Here you find calculated bulk modulus, Young's modulus and volume per atom for 12 crystals of space group P-6. The method is MACE-MPA-0, and the program is MACE 0.3.16.

```
crystal         bulk modulus (GPa)  Young's modulus (GPa)  volume per atom (Å³)
CaHgGeSe3                    21.14                    9.0                 32.92
Hf3Sn3P5N3                   65.74                   54.6                 24.16
Y3Al3Ni2Pd                   78.79                   95.5                 19.14
Zr12AlInCo2Sb2              107.55                  123.7                 20.98
Mn3Co3As2P                  138.01                  167.4                 12.57
Zr3Co3SiGe2                 167.99                  208.0                 15.43
Ni6AsP2                     174.21                  116.5                 11.55
Hf3Co3SiGe2                 174.34                  222.4                 15.03
ZrTi5O6                     178.63                  147.8                 10.81
Pt6SiGe2                    190.19                   62.2                 15.49
ZrTaN2                      221.71                  242.5                 12.30
Co3W3SiGe2                  230.46                  237.6                 13.00
```

As a rule, a higher bulk modulus comes with a higher Young's modulus. There may be exceptions. Take Pt6SiGe2 and Mn3Co3As2P. The bulk modulus of Pt6SiGe2 is higher (190.19 GPa vs. 138.01 GPa), but its Young's modulus is lower (62.2 GPa vs. 167.4 GPa). This goes against the trend. Ni6AsP2 and Hf3Co3SiGe2 have almost the same bulk modulus, 174.21 GPa and 174.34 GPa. Their Young's modulus differs clearly: 116.5 GPa for Ni6AsP2, 222.4 GPa for Hf3Co3SiGe2. The Young's modulus spans from 9.0 GPa for CaHgGeSe3 to 242.5 GPa for ZrTaN2. 5 crystals in the table contain cobalt. Their mean Young's modulus is 191.8 GPa. For the others, the mean is 104.0 GPa. Keep in mind that some of these crystals exist only on paper. Calculations like these cannot tell whether all of them can be made.